Table of shear modulus, lattice parameter a and Debye temperature for crystals with the half-Heusler structure

The table lists shear modulus, lattice parameter a and Debye temperature for 15 crystals with the half-Heusler structure. All values were calculated with PET-OMat-S in UPET 0.3.1.

```
crystal,shear modulus (GPa),a (Å),elastic Debye temperature (K)
ScNiSb,68,6.103,398
HfNiSn,78,6.103,340
VFeSb,61,5.788,368
NiPdSi,35,5.596,301
NaZnP,16,6.144,272
RuWSi,71,5.827,343
TaGaPt,62,6.062,272
LiMgSn,12,6.403,214
ZrCoAs,83,5.836,431
YPtSn,15,6.657,149
LiCeBi,22,6.880,192
CoMoSi,66,5.546,421
HfCoSi,57,5.782,329
ScAuGe,36,6.290,251
ZrPtGe,57,6.204,294
```

In this table, a higher shear modulus tends to go with a higher Debye temperature. The tendency has exceptions. The tendency does not hold for every pair. For HfNiSn, the shear modulus is higher than for CoMoSi (78 GPa and 66 GPa), but the Debye temperature is lower (340 K and 421 K).

Another exception is TaGaPt compared with NiPdSi. TaGaPt has the higher shear modulus, at 62 GPa against 35 GPa. Its Debye temperature is nonetheless lower, at 272 K against 301 K. The mean shear modulus is 69 GPa for the 3 crystals that contain cobalt and 44 GPa for all others. For ZrCoAs, the shear modulus is 83 GPa. No other crystal in the table reaches this value. At the other end, LiMgSn has the lowest shear modulus, 12 GPa.